Calculations with r2SCAN in VASP gave the gap between filled and empty levels, distance to the site's neighbours and change in volume per atom shown below for 13 nitrogen-doped crystals that contain oxygen.

```
crystal    crystal structure                     defect  gap between filled and empty levels (eV)  mean distance to neighbours (Å)  change in volume (%)
LaP3O9                C222_1  N-doped, cell of 26 atoms                                      1.61                            1.603                  1.34
In2SiGeO7                 Cm  N-doped, cell of 33 atoms                                      1.87                            1.822                  0.84
YScO3                    R32  N-doped, cell of 30 atoms                                      1.37                            2.309                  0.82
Na2MoO4               spinel  N-doped, cell of 28 atoms                                      0.87                            1.844                  0.98
BaO                rock salt  N-doped, cell of 32 atoms                                      0.00                            2.807                  0.45
Li3AsO4               Pmn2_1  N-doped, cell of 32 atoms                                      1.56                            1.968                  0.83
ZrTiPb2O6               I4mm  N-doped, cell of 30 atoms                                      0.00                            2.071                  0.32
Sr2ZrTiO6               I4/m  N-doped, cell of 30 atoms                                      0.00                            2.074                  0.71
SiGe3O8                 Cmmm  N-doped, cell of 24 atoms                                      1.80                            1.884                  0.98
Zr3TiO8                I-42m  N-doped, cell of 24 atoms                                      1.93                            2.183                  1.44
MgZn3O4                Pm-3m  N-doped, cell of 32 atoms                                      0.00                            2.095                  0.06
Nb4Ag2O11                R3c  N-doped, cell of 34 atoms                                      0.60                            2.072                  0.76
CsO                     Immm  N-doped, cell of 32 atoms                                      1.06                            1.374                  0.77
```

Most crystals with a larger gap between filled and empty levels also show a larger change in volume per atom. N-doped Li3AsO4 departs from the tendency relative to N-doped Na2MoO4: a larger gap between filled and empty levels (1.56 eV against 0.87 eV) with a smaller change in volume per atom (0.83 % against 0.98 %). Another deviation occurs between N-doped In2SiGeO7 and N-doped LaP3O9. The gap between filled and empty levels is larger for N-doped In2SiGeO7 (1.87 eV) than for N-doped LaP3O9 (1.61 eV), whereas the change in volume per atom is smaller for N-doped In2SiGeO7 (0.84 %) than for N-doped LaP3O9 (1.34 %).